The substitution energy and maximum atomic spin moment of 18 point defects in crystals that contain aluminium are listed in the table below. All values were calculated with r2SCAN+rVV10 in the unnamed code.

```
crystal      crystal structure                      defect  substitution energy (eV)  max. spin moment of an atom (μB)
CaAl2O4                 P2_1/m  Hg-doped, cell of 56 atoms                    11.174                             0.261
LaYAl2O6                   R32  Cd-doped, cell of 40 atoms                     8.608                             0.126
AlN                zinc blende  Sb-doped, cell of 54 atoms                     7.959                             0.000
ScAlGaInO6                  R3  Pb-doped, cell of 40 atoms                     7.809                             0.164
LuScAl2O6                P-3m1  Cl-doped, cell of 30 atoms                     6.013                             0.156
ZnAl2O4                 spinel  As-doped, cell of 28 atoms                     5.388                             0.279
LaAlO3                    R-3c  Mo-doped, cell of 40 atoms                     4.987                             1.709
Al4GaInN6                   Cm   C-doped, cell of 48 atoms                     4.790                             0.379
Al2Pt             antifluorite  Fe-doped, cell of 48 atoms                     3.159                             2.063
AlGa3P4                  P-43m  Ni-doped, cell of 32 atoms                     1.909                             1.255
Al3Ga4As5P2                R3m  Fe-doped, cell of 42 atoms                     1.732                             3.592
Zn2AlCuTe4               I-42m  Pb-doped, cell of 40 atoms                     1.599                             0.104
AlNi7                    Fm-3m  Zn-doped, cell of 32 atoms                     1.067                             0.802
Al3Co                   P4/mmm  Mn-doped, cell of 32 atoms                     0.638                             2.826
NbAlCo2                Heusler  Ge-doped, cell of 32 atoms                     0.494                             1.236
Al3NiCuPt                  R3m  Fe-doped, cell of 24 atoms                     0.243                             3.178
Mn3Al10               P6_3/mmc  Co-doped, cell of 26 atoms                    −0.333                             2.183
AlFeCo2                Heusler  Ir-doped, cell of 32 atoms                    −0.519                             2.981
```

The highest substitution energy in the table is found for Hg-doped CaAl2O4 (11.174 eV), and the lowest substitution energy for Ir-doped AlFeCo2 (−0.519 eV). Crystals with a higher substitution energy tend to have a smaller maximum atomic spin moment. An exception to this tendency is provided by As-doped ZnAl2O4 and Pb-doped Zn2AlCuTe4: As-doped ZnAl2O4 has the higher substitution energy of the two (5.388 eV against 1.599 eV), yet its maximum atomic spin moment (0.279 μB) is larger than that of Pb-doped Zn2AlCuTe4 (0.104 μB). When the table is divided into the 6 crystals that contain oxygen and the others, mean substitution energies of 7.330 eV and 1.895 eV are found, respectively. Neutral defects are assumed throughout, and atoms added or removed are taken from or given to the pure elements.